The table below lists the band gap, mean nearest-neighbour distance and ionisation energy of 9 films with (11-20) faces, all of which were calculated with PBE in GPAW.

```
crystal	crystal structure	film	band gap (eV)	mean nearest-neighbour distance (Å)	ionisation energy (eV)
Na3BrCl2(11-20)	P-6m2	4.0 Å	4.796	2.670	6.988
Al3AsP2(11-20)	P3m1	3.9 Å	2.167	2.329	5.905
Cd2TeS(11-20)	–	8 Å, Te at the surface	1.836	2.597	5.676
Be2Cd2TeS3(11-20)	P3m1	5.9 Å	1.884	2.271	5.626
AlGa3SbAs3(11-20)	P3m1	8.3 Å	1.162	2.490	5.068
GeSnSe2(11-20)	R3m	4.1 Å	1.091	2.655	4.840
Pb3Te2Se(11-20)	P-3m1	9.1 Å	0.982	2.979	4.798
Si3C(11-20)	P3m1	3.4 Å	0.163	1.911	4.602
Li3As(11-20)	P6/mmm	4.5 Å	1.078	2.429	3.378
```

The largest band gap in the table belongs to Na3BrCl2(11-20) (4.796 eV), and the smallest to Si3C(11-20) (0.163 eV). On the whole, crystals with a larger band gap also tend to have a higher ionisation energy, although the trend is not without exceptions.

This tendency does not hold everywhere. Be2Cd2TeS3(11-20) has a larger band gap than Cd2TeS(11-20) (1.884 eV against 1.836 eV), yet its ionisation energy of 5.626 eV is lower than the 5.676 eV of Cd2TeS(11-20). GeSnSe2(11-20) and Li3As(11-20) have almost the same band gap (1.091 eV and 1.078 eV), yet their ionisation energy differs clearly, at 4.840 eV and 3.378 eV.